### Films with (110) faces: calculated surface energy and mean nearest-neighbour distance

For 11 films with (110) faces, the table reports surface energy and mean nearest-neighbour distance as obtained from calculations with SevenNet-l3i5. These calculations were carried out in SevenNet.

\begin{tabular}{lrrrr}
\hline
crystal & crystal structure & film & surface energy (J/m²) & mean nearest-neighbour distance (Å) \\
\hline
SiS2(110) & I-42d & 12.0 Å & 0.48 & 2.1058 \\
Zr4TaC5(110) & I4/mmm & 9.2 Å & 1.66 & 2.2433 \\
Pb2ClOF(110) & Cmme & 5.3 Å & 0.28 & 2.3363 \\
MnCoNiPt(110) & Pmm2 & 8.5 Å & 1.74 & 2.4522 \\
TaAlCo2(110) & Heusler & 8.3 Å & 1.86 & 2.4754 \\
HfNiGe(110) & half-Heusler & 6.1 Å & 1.57 & 2.4983 \\
TiCuRu2(110) & P4/mmm & 8.7 Å & 2.29 & 2.5438 \\
TiVSi4(110) & F222 & 4.0 Å & 1.69 & 2.5822 \\
LiMgPtSn(110) & F-43m & 6.8 Å & 0.62 & 2.7499 \\
ScAuSn(110) & half-Heusler & 20.7 Å & 0.79 & 2.7939 \\
CaYAsS(110) & P4/mmm & 8.5 Å & 0.55 & 2.8363 \\
\hline
\end{tabular}

Knowing the surface energy of a crystal in this table says little about its mean nearest-neighbour distance. At 2.29 J/m², the surface energy of TiCuRu2(110) is the highest in the set. At 0.28 J/m², that of Pb2ClOF(110) is the lowest.